# Values of mean nearest-neighbour distance and surface energy calculated for films that contain nickel

We calculated the mean nearest-neighbour distance and surface energy of 11 films that contain nickel with EAM in LAMMPS and list the results below.

| crystal | crystal structure | film | mean nearest-neighbour distance (Å) | surface energy (J/m²) |
|---|---|---|---|---|
| Ta2Ni(101) | I4/mcm | 3.8 Å | 2.605 | 2.3 |
| CoNiPt(100) | Imm2 | 4.0 Å | 2.510 | 2.7 |
| Ni2Au(100) | C2/m | 6.5 Å | 2.533 | 1.1 |
| Fe5Co2Ni3(110) | P2/m | 4.3 Å | 2.435 | 1.7 |
| Fe2CoNi(010) | Cm | 7.5 Å | 2.460 | 1.9 |
| ZrNi(010) | Cmcm | 9.9 Å | 2.626 | 2.0 |
| Ta2Ni3(100) | P4/nmm | 7.8 Å | 2.509 | 2.2 |
| Al3Ni(11-20) | R-3m | 7.1 Å | 2.548 | 1.3 |
| Ni2Cu5(100) | C2/m | 11.9 Å | 2.493 | 2.5 |
| Ni3Au2(10-11) | R-3m | 4.7 Å | 2.479 | 1.4 |
| NiPd(110) | P4/mmm | 9.4 Å | 2.594 | 1.6 |

Among these crystals, the surface energy is highest for CoNiPt(100) (2.7 J/m²) and lowest for Ni2Au(100) (1.1 J/m²). The mean nearest-neighbour distance and the surface energy show no clear relation in this table.